The following table reports calculated mean nearest-neighbour distance, density and lattice parameter b for 10 crystals of space group Fmmm that contain tungsten, obtained with EAM in LAMMPS.

| crystal | mean nearest-neighbour distance (Å) | density (g/cm³) | b (Å) |
|---|---|---|---|
| ReW2 | 2.6779 | 20.6 | 4.37 |
| W2Mo3 | 2.7333 | 13.8 | 4.47 |
| W4Mo3 | 2.7384 | 15.3 | 4.47 |
| W6Mo | 2.7392 | 17.9 | 4.47 |
| TiW6 | 2.7325 | 17.0 | 4.50 |
| AgW6 | 2.7329 | 17.7 | 4.50 |
| TaW4 | 2.7409 | 18.8 | 4.51 |
| Ta2W3 | 2.7509 | 18.3 | 4.55 |
| Ta2W | 2.7904 | 17.6 | 4.60 |
| Ta6W | 2.8147 | 17.1 | 4.64 |

A larger lattice parameter b is, for most of the crystals, accompanied by a larger mean nearest-neighbour distance. Comparing TiW6 and W4Mo3 shows a deviation from this behaviour, since TiW6 combines a larger lattice parameter b (4.50 Å against 4.47 Å) with a mean nearest-neighbour distance that is smaller (2.7325 Å against 2.7384 Å). The largest mean nearest-neighbour distance in the table belongs to Ta6W (2.8147 Å) and the smallest mean nearest-neighbour distance to ReW2 (2.6779 Å).